**Crystals of three elements compared by density of states near the Fermi level and density**

We calculate the density of states near the Fermi level and density of 18 crystals of three elements. We use LDA and run the calculations in SIESTA. The table below shows the results. The column of mean atomic mass needs no calculation. The formula determines it.

| crystal | DOS within 0.2 eV of the Fermi level (states/eV per atom) | mean atomic mass (u) | density (g/cm³) |
|---|---|---|---|
| PdIrGe (P6_3/mmc) | 0.5 | 124 | 14.55 |
| Ta2SiGe (Pmmm) | 0.4 | 116 | 12.28 |
| Hf3Nb2N5 (R-3m) | 0.3 | 79 | 12.12 |
| InCuPd2 (P3m1) | 0.5 | 98 | 10.83 |
| LiIn2Ir (Heusler) | 0.4 | 107 | 10.82 |
| ZrHfC2 (R-3m) | 0.1 | 73 | 9.96 |
| Ni3Cu3Sn2 (P-6m2) | 0.5 | 76 | 9.91 |
| Cd3HgO4 (Pm-3m) | 0.1 | 75 | 9.72 |
| RuBiO3 (P4mm) | 0.5 | 72 | 9.67 |
| CoPdGe2 (P2_1) | 0.5 | 78 | 9.53 |
| Li2AuSb (F-43m) | 0.1 | 83 | 8.17 |
| BaRh2B2 (I4/mmm) | 0.2 | 73 | 7.30 |
| Mn2AlCu (Pmmm) | 0.9 | 50 | 7.11 |
| GeSnSb2 (I-42d) | 0.5 | 109 | 7.04 |
| Al3Ni2Rh (P-3m1) | 0.5 | 50 | 6.95 |
| Al4CuAg (P4/mmm) | 0.3 | 47 | 4.54 |
| MgCuO2 (R3m) | 0.7 | 30 | 4.41 |
| TaNbS5 (I4mm) | 0.4 | 62 | 3.13 |

At the top of the density scale stands PdIrGe, with 14.55 g/cm³. At the bottom stands TaNbS5, with 3.13 g/cm³. The mean atomic mass and the density tend to rise together. A higher mean atomic mass usually goes with a higher density.

An exception is GeSnSb2 against ZrHfC2. Its mean atomic mass is higher (109 u against 73 u), yet its density is lower (7.04 g/cm³ against 9.96 g/cm³). Why is GeSnSb2 less dense than ZrHfC2 when its atoms are heavier? The volume per atom of GeSnSb2 is 25.638 Å³, while that of ZrHfC2 is 12.244 Å³. Since density is mass divided by volume per atom, this larger volume outweighs the larger mass. Group the crystals. Those that contain palladium (3 of them) average 11.64 g/cm³ in density. The remaining ones average 8.21 g/cm³.